I ran PBE+D3(BJ) calculations in GPAW 26.7.0 for 8 crystals that contain hafnium. The table gives their volume per atom and minimum direct gap.

| crystal | volume per atom (Å³) | minimum direct gap (eV) |
|---|---|---|
| Hf5Se7S3 (Cm) | 23.555 | 0.6 |
| Zr2HfS6 (C2/m) | 21.662 | 0.9 |
| ZrHf3S8 (P-3m1) | 21.660 | 0.9 |
| HfSn3S8 (P-3m1) | 22.370 | 0.6 |
| ZrHf2S6 (R-3) | 21.653 | 1.5 |
| ZrHfSe2S2 (Pm) | 23.108 | 0.6 |
| HfTiS6 (Pm) | 18.891 | 0.7 |
| ZrHf3Se8 (P2/m) | 24.262 | 0.4 |

Crystals with a larger minimum direct gap mostly have a smaller volume per atom. It is a tendency, not a strict rule. Compare Zr2HfS6 with HfTiS6. Zr2HfS6 has the larger minimum direct gap of the two, 0.9 eV against 0.7 eV. Its volume per atom is still larger, 21.662 Å³ against 18.891 Å³. The volume per atom of ZrHf3Se8 is the largest here, 24.262 Å³. The volume per atom of HfTiS6 is the smallest, 18.891 Å³. Split the table by whether the crystals contain selenium. The 3 that do average 23.642 Å³ in volume per atom, the others 21.247 Å³.